The table gives calculated bulk modulus, transverse speed of sound and longitudinal speed of sound for 10 crystals of space group Cmmm that contain rhodium. The calculations were done in UPET at the PET-OMat-S level.

| crystal | bulk modulus (GPa) | transverse speed of sound (km/s) | longitudinal speed of sound (km/s) |
|---|---|---|---|
| Al6NiRh2Ru3 | 184.24 | 3.65 | 6.49 |
| Al6CoRh5 | 185.88 | 3.44 | 6.32 |
| Al6Co2Cu3Rh | 145.61 | 3.07 | 5.99 |
| Ti2Al2CoNiRh2 | 169.84 | 2.88 | 5.88 |
| Al3Rh5 | 196.58 | 2.97 | 5.82 |
| YRh2ReSi2 | 180.66 | 3.22 | 5.81 |
| Cu3Rh | 168.28 | 2.39 | 4.99 |
| Al6CuPt3Rh2 | 172.57 | 2.37 | 4.98 |
| CuAg2Rh | 128.46 | 2.02 | 4.23 |
| Co2PtRh | 83.40 | 2.79 | 4.08 |

Of all the crystals in the table, Al6NiRh2Ru3 has the highest longitudinal speed of sound (6.49 km/s) and Co2PtRh the lowest (4.08 km/s). In general, the longitudinal speed of sound and the transverse speed of sound go up together, although not in every case. Ti2Al2CoNiRh2 and YRh2ReSi2 depart from this pattern. The longitudinal speed of sound is higher for Ti2Al2CoNiRh2 (5.88 km/s) than for YRh2ReSi2 (5.81 km/s), yet the transverse speed of sound of Ti2Al2CoNiRh2, at 2.88 km/s, is lower than the 3.22 km/s found for YRh2ReSi2.